### How crystals of three elements compare in elastic constant C44, density and elastic constant C13

Here are 16 crystals of three elements, each with its elastic constant C44, density and elastic constant C13. The numbers come from calculations with PET-OMat-S, run in UPET 0.3.1.

\begin{tabular}{lrrr}
\hline
crystal & C44 (GPa) & density (g/cm³) & C13 (GPa) \\
\hline
NiAs2O6 (P-31m) & 52.2 & 5.5 & 59.61 \\
NbAlC2 (P6\_3mc) & 65.0 & 4.5 & 113.54 \\
Si12Sn3C (P3m1) & 40.4 & 3.5 & 36.71 \\
Si3Ge4Sn3 (R3m) & 31.9 & 4.6 & 25.17 \\
CdPb2Te3 (P-3m1) & 15.1 & 7.6 & 31.75 \\
TaAgN2 (R-3m) & 10.7 & 9.6 & 93.70 \\
Mg6Te5Se (P31m) & 11.4 & 3.6 & 24.60 \\
FeNi3Pt (I4mm) & 108.9 & 11.7 & 164.43 \\
In5Sb4P (R3m) & 15.5 & 5.3 & 21.08 \\
Mg4P2Se (P4/mmm) & 31.8 & 2.6 & 24.05 \\
TaMoN (R3m) & 66.6 & 12.6 & 205.84 \\
Ta4VC5 (R-3m) & 213.9 & 12.8 & 205.38 \\
CrCdSe2 (R3m) & 5.6 & 5.0 & 37.68 \\
ThNiPb (P-62m) & 35.5 & 12.1 & 74.53 \\
Ta3Nb5C8 (P3m1) & 49.6 & 9.8 & 157.95 \\
In2Co2Au (P3m1) & 34.4 & 10.4 & 55.91 \\
\hline
\end{tabular}

There is a clear tendency here. The density is usually higher when the elastic constant C13 is higher. Compare NbAlC2 with CdPb2Te3. The elastic constant C13 is 113.54 GPa for NbAlC2 and 31.75 GPa for CdPb2Te3. The density is 4.5 g/cm³ for NbAlC2 and 7.6 g/cm³ for CdPb2Te3. So NbAlC2 has the higher elastic constant C13 but the lower density. Si12Sn3C and In5Sb4P likewise do not fit. The elastic constant C13 of Si12Sn3C (36.71 GPa) is higher than that of In5Sb4P (21.08 GPa). The density of Si12Sn3C (3.5 g/cm³) is nevertheless lower than that of In5Sb4P (5.3 g/cm³). Ta4VC5 has the highest density in the table. The lowest belongs to Mg4P2Se.